### Films that contain potassium: calculated minimum direct gap and ionisation energy

Using PBE in ABINIT, we computed the minimum direct gap and ionisation energy of 10 films that contain potassium. The table summarizes what came out.

| crystal | crystal structure | film | minimum direct gap (eV) | ionisation energy (eV) |
|---|---|---|---|---|
| KBH4(001) | F-43m | 10.0 Å | 5.8 | 6.681 |
| KF(001) | rock salt | 10.8 Å | 5.1 | 5.971 |
| KNa2F3(001) | – | 8 Å, Na at the surface | 4.8 | 6.615 |
| Rb2KF3(001) | – | 8 Å, Rb at the surface | 4.8 | 5.424 |
| KAlBrF3(100) | – | 7 Å, Br at the surface | 4.4 | 7.013 |
| KCl(110) | CsCl type | 10.9 Å | 4.2 | 5.569 |
| K3I2Br(10-10) | P-3m1 | 4.3 Å | 2.9 | 5.179 |
| RbKS(111) | – | 9 Å, K at the surface | 2.0 | 3.304 |
| K4Na2Te3(110) | – | 8 Å, K at the surface | 1.8 | 3.546 |
| K3P(0001) | P6_3/mmc | 5.1 Å | 0.4 | 2.083 |

Of the crystals listed, KBH4(001) has the largest minimum direct gap (5.8 eV) and K3P(0001) has the smallest minimum direct gap (0.4 eV). The table shows a positive tendency between minimum direct gap and ionisation energy. A larger minimum direct gap mostly comes with a higher ionisation energy. KF(001) and KAlBrF3(100) go against this tendency. The minimum direct gap of KF(001) (5.1 eV) is larger than that of KAlBrF3(100) (4.4 eV), yet its ionisation energy (5.971 eV) is lower than the ionisation energy of KAlBrF3(100) (7.013 eV). Group the rows into the 4 crystals that contain fluorine and the rest. The first group has a mean minimum direct gap of 4.8 eV, the second a mean of 2.9 eV.